# Computed density, effective electron mass, mean nearest-neighbour distance and minimum direct gap across crystals that contain phosphorus

This entry collects 13 crystals that contain phosphorus. For each one, the density, effective electron mass, mean nearest-neighbour distance and minimum direct gap were calculated with PBE, and the runs were done in CP2K.

\begin{tabular}{lrrrr}
\hline
crystal & density (g/cm³) & electron mass (mₑ) & mean nearest-neighbour distance (Å) & minimum direct gap (eV) \\
\hline
YPS4 (I-4) & 2.844 & 2.666 & 2.177 & 1.903 \\
AuAsP2O7 (C2) & 4.978 & 1.517 & 1.652 & 2.318 \\
Li5PS4Cl2 (Amm2) & 1.924 & 1.354 & 2.246 & 2.713 \\
ScAl2Ga3P6 (P3m1) & 3.136 & 0.701 & 2.406 & 1.524 \\
GaPb3PO7 (P6\_3mc) & 6.750 & 0.563 & 1.855 & 2.487 \\
Si2P2O (Cmc2\_1) & 2.354 & 0.461 & 1.898 & 1.754 \\
MgP2O6 (P4\_2/mnm) & 3.995 & 0.413 & 1.753 & 1.979 \\
GaBP2 (P3m1) & 3.670 & 0.325 & 2.093 & 0.932 \\
InPO4 (Cmmm) & 5.553 & 0.203 & 1.795 & 0.472 \\
AlInP2 (P3m1) & 3.582 & 0.134 & 2.434 & 1.389 \\
AlIn3P4 (P-43m) & 4.107 & 0.085 & 2.474 & 1.008 \\
GaIn4P5 (Imm2) & 4.465 & 0.041 & 2.508 & 0.471 \\
Zn2Sn2AsP3 (C2) & 4.592 & 0.037 & 2.455 & 0.404 \\
\hline
\end{tabular}

Looking down the table, you will see that a larger minimum direct gap mostly comes with a larger effective electron mass, although not in every case. YPS4 runs against this trend. Its effective electron mass is larger than that of GaPb3PO7 (2.666 mₑ against 0.563 mₑ), yet its minimum direct gap is smaller (1.903 eV against 2.487 eV). At 2.713 eV, Li5PS4Cl2 tops the table in minimum direct gap, while Zn2Sn2AsP3 sits at the bottom with 0.404 eV. Bear in mind that volumes from PBE tend to be a little too large, which makes the densities a little too low.